For 11 crystals of space group P-42m, the density, band gap and lattice parameter a were calculated with PBE. The program used was ABINIT. The table below shows the results. Only the mean atomic mass does not come from the calculations. It is computed from the formula.

```
crystal    density (g/cm³)  mean atomic mass (u)  band gap (eV)  a (Å)
CaLi2I4              3.199                 80.22          4.052  6.528
BaLi2I4              3.328                 94.12          3.706  6.556
Li2MgI4              3.416                 77.97          3.636  6.518
ScAl2GaN4            3.921                 28.08          2.865  4.546
YAl2GaN4             4.379                 33.58          1.752  4.641
Sc2CdSe4             4.025                 74.03          1.647  5.971
Li2HgI4              4.454                103.15          1.634  6.539
Al4Sb2AsP            3.665                 57.17          0.663  5.912
Al4SbAs2P            3.501                 51.31          0.642  5.798
Si6SnC               3.267                 37.40          0.000  5.379
Ga4SbAs2P            4.927                 72.68          0.000  5.816
```

When the crystals are compared by lattice parameter a, those with a larger lattice parameter a mostly also have a higher mean atomic mass. Compare BaLi2I4 and Li2HgI4. BaLi2I4 has the larger lattice parameter a, 6.556 Å against 6.539 Å. Its mean atomic mass, however, is lower: 94.12 u against 103.15 u. For the 3 crystals that contain gallium, the mean lattice parameter a is 5.001 Å, compared with 6.150 Å for the others.

Calculations of this kind do not show whether all of these crystals can be made. Some of them exist only on paper.